# Overview of band gaps for crystals of space group P-42_1m

For 8 crystals of space group P-42_1m, the table lists band gaps. These are calculated values, obtained with r2SCAN in VASP 6.6.1. I should mention that the crystal structures were relaxed beforehand with PBEsol, not with the method used here. Unlike the other values, the mean atomic mass does not depend on the calculations, only on the formula.

| crystal | mean atomic mass (u) | band gap (eV) |
|---|---|---|
| MgTaNbO6 | 43.79 | 2.8 |
| VCrWO6 | 42.53 | 0.0 |
| La2Si3N4O3 | 38.84 | 3.3 |
| NbAlO4 | 30.65 | 3.1 |
| Y2Si3N4O3 | 30.51 | 3.3 |
| MgAs2O6 | 30.02 | 0.6 |
| VAlO4 | 23.65 | 1.0 |
| Sc2Si3N4O3 | 23.18 | 2.8 |

Compare Y2Si3N4O3 and MgAs2O6: nearly equal in mean atomic mass (30.51 u, 30.02 u), yet clearly apart in band gap (3.3 eV, 0.6 eV). The mean atomic mass and the band gap seem to vary quite independently of each other in these crystals. Split the table into the 3 crystals that contain silicon and the rest, and the mean band gap is 3.1 eV in the first group and 1.5 eV in the second.

Whether all of these crystals can be made is not something calculations like these can settle. Some of them exist only on paper.